## Calculated minimum optical phonon frequency, effective electron mass and static permittivity for crystals that contain oxygen

Here we collect 13 crystals that contain oxygen. For each, the minimum optical phonon frequency, effective electron mass and static permittivity were calculated with r2SCAN, using the unnamed plane-wave code.

```
crystal    structure  min. optical phonon at Γ (cm⁻¹)  electron mass (mₑ)  static relative permittivity
NaTi2BiO6         R3                               93               1.521                            79
Sr4SnPbO8       C2/m                              −54               0.519                            38
CaLa2SiO6        R-3                               85               3.140                            24
Sc2TaNbO8         P2                              128               2.085                            24
BaSrO4          Cmmm                              −90               0.588                            19
Mg2SiGeO6       C2/m                              160               0.376                            17
ScInO3           R3c                              145               0.404                            16
Al2GaInO6         Cm                               70               0.321                            14
ZnSiO3          Imm2                              110               0.364                            12
BSbO4       I4_1/amd                              153               0.297                            12
SiGeO4          Cmmm                              195               0.366                            12
YAgO2           R-3m                               89               0.614                            10
MgZnO2           R3m                              121               0.279                             7
```

Among these crystals, CaLa2SiO6 has the largest effective electron mass, at 3.140 mₑ, and MgZnO2 the smallest effective electron mass, at 0.279 mₑ. Crystals with a higher static permittivity mostly have a larger effective electron mass as well, although this is a tendency rather than a strict rule.

Not every pair follows this. Although Mg2SiGeO6 has a higher static permittivity than YAgO2 (17 against 10), its effective electron mass is smaller (0.376 mₑ against 0.614 mₑ). Likewise, NaTi2BiO6 and CaLa2SiO6 do not follow the tendency. With 79, the static permittivity of NaTi2BiO6 is higher than the 24 of CaLa2SiO6, but its effective electron mass of 1.521 mₑ is smaller than the 3.140 mₑ found for CaLa2SiO6.

The negative values in the phonon table should not be read literally. They represent imaginary frequencies, which signal that this form of the structure is not stable.